Using LDA in PySCF 2.15.1, we calculated the band gaps of 10 crystals of space group R3m, and the results are listed below. For the record, PBEsol was used to relax the crystal structures before these values were calculated. Mean atomic mass needs no calculation of the crystal. It is fixed by the formula.

| crystal | band gap (eV) | mean atomic mass (u) |
|---|---|---|
| Si3GeSn2N8 | 1.625 | 36 |
| Zr2Si3GeN8 | 1.170 | 32 |
| Al2In3P5 | 1.038 | 55 |
| ZrSi3GeSnN8 | 0.969 | 34 |
| ZrSiC2 | 0.912 | 36 |
| Al2SbAs | 0.400 | 63 |
| Si3Sn | 0.151 | 51 |
| Hg2SeS | 0.000 | 128 |
| SiSn2Pb | 0.000 | 118 |
| GeSn3Se4 | 0.000 | 93 |

Splitting the table, the 3 entries that contain nitrogen come out at a mean band gap of 1.255 eV, compared with 0.357 eV for the remainder. On the whole, band gap and mean atomic mass pull in opposite directions here: where the band gap is larger, the mean atomic mass is usually lower. Exceptions exist. Take Al2In3P5: its band gap, 1.038 eV, is larger than that of ZrSiC2, 0.912 eV. Yet its mean atomic mass, 55 u, is higher than that of ZrSiC2, 36 u.

Calculated with LDA, band gaps are usually somewhat smaller than in measurements.